### Crystals of space group I4/mmm and their calculated density of states near the Fermi level and volume per atom

Listed here are 9 crystals of space group I4/mmm together with their density of states near the Fermi level and volume per atom, which were computed with PBEsol using VASP.

| crystal | DOS within 0.2 eV of the Fermi level (states/eV per atom) | volume per atom (Å³) |
|---|---|---|
| Zn3N2 | 0.101 | 11.5 |
| InHg2 | 0.346 | 24.2 |
| Ga5Te3S2 | 0.348 | 22.1 |
| LuNi2GeB2 | 0.355 | 12.6 |
| ScAl2GaAs4 | 0.400 | 19.0 |
| TaV4C5 | 0.535 | 9.3 |
| Zr2W3N5 | 0.550 | 10.7 |
| TaV2N3 | 0.719 | 9.3 |
| LaReBiSb | 0.768 | 25.0 |

Across these entries, the density of states near the Fermi level does not follow the volume per atom in any recognizable way. The density of states near the Fermi level ranges from 0.101 states/eV per atom for Zn3N2 up to 0.768 states/eV per atom for LaReBiSb. It should be kept in mind that calculations like these leave open whether all of the crystals can be made, as some exist only on paper.